Below are the band gap and effective hole mass of 16 crystals that contain aluminium. They were calculated with CP2K 2026.2, using PBE+D4. Structural relaxation had been done earlier with PBEsol, and those structures were used as input. The column for mean atomic mass was derived from the chemical formula, not calculated.

```
crystal,structure,band gap (eV),mean atomic mass (u),hole mass (mₑ)
BaAlPO3F2,P-62c,0.5,35.2,3.40
LiAlF4,Cmmm,7.6,18.3,3.24
MgAlGaO4,Imma,3.9,26.4,1.65
LaLuAl2O6,I-42m,3.8,46.4,1.05
Al2Cu2SeS3,C2,1.5,44.5,0.56
Mg2AlTlBr8,Cmmm,0.9,76.6,0.53
Mg2AlTlI8,Cmmm,0.3,107.9,0.46
Al2AsP,P-4m2,1.3,40.0,0.29
Al5As3P2,Imm2,1.5,42.2,0.29
Al3InAs2P2,Fmm2,1.3,50.9,0.25
AlIn2P3,Cm,1.3,58.3,0.22
AlGa4InAs2P4,Cm,1.2,57.9,0.20
Al4BSb3As2,Cm,0.6,63.4,0.19
AlGaIn6N8,P3m1,0.4,56.1,0.16
Al4Ga4SbAs7,Pm,0.4,64.6,0.14
AlIn3As2P2,Fmm2,0.6,72.9,0.13
```

A larger band gap generally went together with a lower mean atomic mass. AlIn2P3 was an exception when compared with BaAlPO3F2. Its band gap was larger, 1.3 eV against 0.5 eV, and yet its mean atomic mass was higher, 58.3 u against 35.2 u. The largest band gap was found for LiAlF4, at 7.6 eV. The smallest band gap belonged to Mg2AlTlI8, at 0.3 eV.